# Table of density and mean nearest-neighbour distance for crystals that contain zinc

I computed the density and mean nearest-neighbour distance of 18 crystals that contain zinc at the PBE+D3 level with CP2K 2026.2, and the table below summarizes the values.

| crystal | density (g/cm³) | mean nearest-neighbour distance (Å) |
|---|---|---|
| Ca2ZnGe (Fmmm) | 3.943 | 3.0121 |
| MgZnO2 (Cmmm) | 3.938 | 1.9729 |
| Zn5Hg2TeS6 (R3m) | 5.513 | 2.3948 |
| Zn2SeS (P-4m2) | 4.738 | 2.3747 |
| Zn2Hg2SeS3 (Pm) | 6.269 | 2.4201 |
| ZnHg2Te3 (Imm2) | 7.074 | 2.7222 |
| ZnCu (CsCl type) | 8.617 | 2.5271 |
| Zn2CdTe3 (P3m1) | 5.620 | 2.6814 |
| ZnCdTe2 (P-4m2) | 5.625 | 2.7134 |
| ZnS (zinc blende) | 4.125 | 2.3354 |
| Zn2NCl (R3m) | 4.426 | 2.0609 |
| Zn2InCuSe4 (I-42m) | 5.454 | 2.4544 |
| ZnO (P6_3mc) | 5.492 | 1.9984 |
| MgZnTe2 (P-4m2) | 4.574 | 2.7031 |
| Zn2InAgSe4 (I-42m) | 5.505 | 2.5084 |
| ZnCd3O4 (C2/m) | 7.659 | 2.2664 |
| Mg3ZnSe4 (Pm-3m) | 4.603 | 2.7359 |
| ZnCd3Te4 (P-43m) | 5.643 | 2.7368 |

In this set, the density is highest for ZnCu and lowest for MgZnO2. The density and the mean nearest-neighbour distance do not appear to be related in any clear way here. The 3 crystals that contain magnesium have a mean density of 4.372 g/cm³, compared with 5.714 g/cm³ for the others.